Results for crystals of three elements: minimum direct gaps

Below are the minimum direct gaps of 11 crystals of three elements. They were calculated, not measured. The method was revTPSS, and the program was VASP. The geometries come from a prior relaxation with LDA. Unlike the other columns, the mean atomic mass is fixed by the formula.

| crystal | mean atomic mass (u) | minimum direct gap (eV) |
|---|---|---|
| Ga4Sb3As (Pmm2) | 90 | 0.19 |
| Fe4Si3Ge (R3) | 48 | 0.22 |
| AlIn3As4 (Cm) | 84 | 0.53 |
| Al2SbAs (R3m) | 63 | 0.83 |
| Zr3Si3N8 (R3) | 34 | 2.57 |
| Mg5SeS4 (I4/mmm) | 33 | 3.02 |
| HfTiO4 (Pmc2_1) | 48 | 3.34 |
| SiGeO4 (Cmmm) | 27 | 3.58 |
| Si3SnO8 (P3m1) | 28 | 3.58 |
| Lu2Si3O9 (P6_3/mcm) | 41 | 4.74 |
| CaClF (half-Heusler) | 32 | 6.55 |

Sorted by minimum direct gap, the table starts with Ga4Sb3As at 0.19 eV. It ends with CaClF at 6.55 eV. In most pairs of crystals, the one with the higher mean atomic mass has the smaller minimum direct gap.

An exception appears with HfTiO4 and Zr3Si3N8. With 48 u, HfTiO4 has the higher mean atomic mass, while Zr3Si3N8 has 34 u. The minimum direct gap of HfTiO4, 3.34 eV, is larger than the 2.57 eV of Zr3Si3N8. Split the table into the 3 crystals that contain arsenic and the others. The mean minimum direct gap is 0.52 eV in the first group. It is 3.45 eV in the second.